**Results for films with (11-20) faces: mean nearest-neighbour distance, ionisation energy, surface energy and band gap**

The table lists the mean nearest-neighbour distance, ionisation energy, surface energy and band gap of 13 films with (11-20) faces. All values come from calculations with HSE06 in the unnamed code.

\begin{tabular}{lrrrrrr}
\hline
crystal & crystal structure & film & mean nearest-neighbour distance (Å) & ionisation energy (eV) & surface energy (J/m²) & band gap (eV) \\
\hline
InHgPSe(11-20) & R3m & 10.5 Å & 2.53 & 5.8 & 0.39 & 1.453 \\
In2S3(11-20) & R-3c & 13.1 Å & 2.52 & 6.9 & 0.49 & 1.394 \\
In4AsP3(11-20) & P3m1 & 4.2 Å & 2.50 & 6.0 & 0.47 & 2.654 \\
MgZn2P2(11-20) & P-3m1 & 9.8 Å & 2.45 & 5.0 & 0.84 & 1.289 \\
CaCu2S2(11-20) & P-3m1 & 11.5 Å & 2.42 & 4.6 & 0.61 & 2.260 \\
ZnAlPS(11-20) & R3m & 5.7 Å & 2.29 & 6.1 & 0.78 & 1.945 \\
CaSnO3(11-20) & R-3 & 8.3 Å & 2.07 & 7.3 & 1.23 & 3.784 \\
La2MgMnO6(11-20) & R-3 & 11.0 Å & 1.98 & 7.0 & 1.19 & 3.231 \\
Y2ZnNiO6(11-20) & R-3 & 10.9 Å & 1.93 & 7.3 & 1.15 & 2.109 \\
CuScO2(11-20) & R-3m & 4.8 Å & 1.88 & 4.9 & 1.21 & 3.297 \\
MgTiO3(11-20) & R3c & 5.1 Å & 1.84 & 7.7 & 1.28 & 5.048 \\
CoAs2O6(11-20) & P-31m & 9.6 Å & 1.80 & 8.4 & 1.24 & 3.587 \\
Hf2CN4(11-20) & P-3m1 & 8.8 Å & 1.70 & 5.6 & 1.41 & 2.943 \\
\hline
\end{tabular}

No crystal here exceeds Hf2CN4(11-20) in surface energy (1.41 J/m²), and none falls below InHgPSe(11-20) (0.39 J/m²). Crystals with a higher surface energy tend to have a smaller mean nearest-neighbour distance, though not in every case. Compared with Y2ZnNiO6(11-20), CaSnO3(11-20) has a higher surface energy (1.23 J/m² against 1.15 J/m²) and still a mean nearest-neighbour distance that is larger (2.07 Å against 1.93 Å). Averaged over the 3 crystals that contain indium, the surface energy is 0.45 J/m². The remaining crystals average 1.09 J/m².